### Mean nearest-neighbour distance and density of crystals of two elements

The table lists the mean nearest-neighbour distance and density of 14 crystals of two elements, as calculated with MACE-MPA-0 in MACE 0.3.16. No calculation is involved in the mean atomic mass, which is given by the formula of each crystal.

| crystal | structure | mean nearest-neighbour distance (Å) | density (g/cm³) | mean atomic mass (u) |
|---|---|---|---|---|
| Si5C | P3m1 | 2.1443 | 2.5 | 25.4 |
| Ti6C5 | C2/m | 2.0715 | 4.7 | 31.6 |
| GeO2 | P1 | 1.7630 | 2.9 | 34.9 |
| Ga2O3 | Pbcn | 1.9596 | 6.4 | 37.5 |
| TiSi | P6_3/mmc | 2.5036 | 3.1 | 38.0 |
| Si9Pb | C2 | 2.5233 | 4.5 | 46.0 |
| CoNi3 | P6_3/mmc | 2.4835 | 8.9 | 58.8 |
| NiCu | Cmmm | 2.4591 | 8.9 | 61.1 |
| AlMo | R-3m | 2.7657 | 6.6 | 61.5 |
| CsP2 | cubic Laves | 3.1207 | 4.5 | 65.0 |
| PtSi2 | Pnnm | 2.3972 | 8.5 | 83.8 |
| RuGe | zinc blende | 2.3871 | 6.9 | 86.8 |
| Zn2Pt | antifluorite | 2.5821 | 10.2 | 108.6 |
| BiTe | rock salt | 3.2518 | 8.1 | 168.3 |

Crystals with a higher mean atomic mass tend to have a larger mean nearest-neighbour distance as well. The tendency is not followed by RuGe and Si9Pb. Although the mean atomic mass of RuGe is higher (86.8 u against 46.0 u), its mean nearest-neighbour distance is smaller than that of Si9Pb (2.3871 Å against 2.5233 Å). The mean nearest-neighbour distance ranges from 1.7630 Å for GeO2 to 3.2518 Å for BiTe.